**Results: density of states near the Fermi level and Fermi velocity of crystals that contain titanium**

This section reports the density of states near the Fermi level and Fermi velocity of 10 crystals that contain titanium. The values were calculated with SIESTA 5.4.2, using BLYP. The crystal structures used here had previously been relaxed with PBEsol. No calculation is involved in the mean atomic mass, which is determined by the formula.

```
crystal     structure  DOS within 0.2 eV of the Fermi level (states/eV per atom)  mean atomic mass (u)  mean Fermi velocity (×10⁵ m/s)
ZrTiN2         P4/mmm                                                       0.41                    42                            7.32
ZrTiN2          P-6m2                                                       0.28                    42                            4.16
Ti2Co          I4/mmm                                                       0.87                    52                            2.80
Ti2CoCu        P4/mmm                                                       1.29                    55                            2.31
TiTaCN            R3m                                                       0.33                    64                            6.73
TiAlRu2        P4/mmm                                                       0.57                    69                            4.41
TiFeSb   half-Heusler                                                       0.94                    75                            2.11
TiRh3      Cu3Au type                                                       0.90                    89                            4.18
TiCu2Au        P4/mmm                                                       0.76                    93                            2.66
TiNb2Re          P2/m                                                       1.01                   105                            4.15
```

The Fermi velocities roughly run against the densities of states near the Fermi level, with the lower Fermi velocities found mostly among the crystals of higher density of states near the Fermi level. A counterexample is ZrTiN2 (P4/mmm), whose density of states near the Fermi level (0.41 states/eV per atom) is higher than that of ZrTiN2 (P-6m2) (0.28 states/eV per atom) but whose Fermi velocity (7.32 ×10⁵ m/s) is higher than the value for ZrTiN2 (P-6m2) (4.16 ×10⁵ m/s). TiRh3 and TiCu2Au likewise depart from the tendency. The density of states near the Fermi level of TiRh3 is higher (0.90 states/eV per atom versus 0.76 states/eV per atom), but its Fermi velocity of 4.18 ×10⁵ m/s is higher than the 2.66 ×10⁵ m/s obtained for TiCu2Au. The 3 crystals that contain nitrogen have a mean Fermi velocity of 6.07 ×10⁵ m/s, against 3.23 ×10⁵ m/s for the rest.